### Crystals of four elements: density of states near the Fermi level, formation energy and mean nearest-neighbour distance

Each row of the table is one of 11 crystals of four elements, and the columns give its density of states near the Fermi level, formation energy and mean nearest-neighbour distance. The numbers were calculated in Quantum ESPRESSO 7.5 with rev-vdW-DF2.

| crystal | structure | DOS within 0.2 eV of the Fermi level (states/eV per atom) | formation energy (eV/atom) | mean nearest-neighbour distance (Å) |
|---|---|---|---|---|
| Si4Ge4PbC | R3m | 0.2 | 0.39 | 2.309 |
| CdSiSbCl | P3m1 | 0.5 | 0.00 | 2.615 |
| WMoP2Br2 | P-6m2 | 1.0 | -0.05 | 2.552 |
| Ga2B2PN3 | Pmm2 | 0.2 | -0.07 | 1.710 |
| TlAuAsCl | P3m1 | 0.6 | -0.14 | 2.683 |
| Cu2SnPbSe5 | P3m1 | 0.6 | -0.19 | 2.643 |
| Ge2BiSbSe5 | R3m | 0.1 | -0.27 | 2.768 |
| WSn2Se3S3 | P3m1 | 0.2 | -0.36 | 2.590 |
| CaZnGeAs2 | P-6m2 | 0.1 | -0.42 | 2.624 |
| TaReSe2S2 | P3m1 | 0.8 | -0.64 | 2.475 |
| TaWTeS3 | P3m1 | 0.5 | -0.83 | 2.503 |

We see no clear connection between the mean nearest-neighbour distance and the formation energy of these crystals. The largest mean nearest-neighbour distance here is that of Ge2BiSbSe5, 2.768 Å, and the smallest is that of Ga2B2PN3, 1.710 Å.